# Crystals that contain gallium: calculated volume per atom and density of states near the Fermi level

Listed below are 8 crystals that contain gallium together with their volume per atom and density of states near the Fermi level. These values were obtained from calculations with LDA performed in VASP 6.6.1. The mean atomic mass required no calculation of the crystal and was obtained from the formula alone. Volumes calculated with LDA tend to be slightly smaller than measured, so the resulting densities are slightly high.

```json
[
  {"crystal": "Ga3InAsN3", "structure": "P3m1", "volume per atom (Å³)": 14.51, "DOS within 0.2 eV of the Fermi level (states/eV per atom)": 0.1, "mean atomic mass (u)": 55.1},
  {"crystal": "Ga2SbAsN2", "structure": "P3m1", "volume per atom (Å³)": 16.69, "DOS within 0.2 eV of the Fermi level (states/eV per atom)": 0.2, "mean atomic mass (u)": 60.7},
  {"crystal": "AlGaAsN", "structure": "Pmm2", "volume per atom (Å³)": 15.66, "DOS within 0.2 eV of the Fermi level (states/eV per atom)": 0.2, "mean atomic mass (u)": 46.4},
  {"crystal": "AlGa2AsN2", "structure": "P3m1", "volume per atom (Å³)": 13.78, "DOS within 0.2 eV of the Fermi level (states/eV per atom)": 0.2, "mean atomic mass (u)": 44.9},
  {"crystal": "Ga4Sb2AsN", "structure": "R3m", "volume per atom (Å³)": 22.02, "DOS within 0.2 eV of the Fermi level (states/eV per atom)": 0.2, "mean atomic mass (u)": 76.4},
  {"crystal": "Ga2Ge2Se5", "structure": "P-3m1", "volume per atom (Å³)": 20.90, "DOS within 0.2 eV of the Fermi level (states/eV per atom)": 0.2, "mean atomic mass (u)": 75.5},
  {"crystal": "ZnGa", "structure": "P4/mmm", "volume per atom (Å³)": 15.70, "DOS within 0.2 eV of the Fermi level (states/eV per atom)": 0.4, "mean atomic mass (u)": 67.6},
  {"crystal": "Ga2SbP", "structure": "R-3m", "volume per atom (Å³)": 19.26, "DOS within 0.2 eV of the Fermi level (states/eV per atom)": 0.4, "mean atomic mass (u)": 73.0}
]
```

In most cases, a larger volume per atom was accompanied by a higher mean atomic mass. An exception to this tendency was Ga2SbAsN2: its volume per atom was larger than that of ZnGa (16.69 Å³ against 15.70 Å³), yet its mean atomic mass was lower (60.7 u against 67.6 u). The volume per atom ranged from 13.78 Å³ for AlGa2AsN2 to 22.02 Å³ for Ga4Sb2AsN. For AlGaAsN and ZnGa, the volume per atom nearly coincided (15.66 Å³ against 15.70 Å³), but the mean atomic mass did not (46.4 u against 67.6 u). Averaged over the 3 crystals that contain antimony, the volume per atom was 19.32 Å³, compared with 16.11 Å³ for the remaining crystals.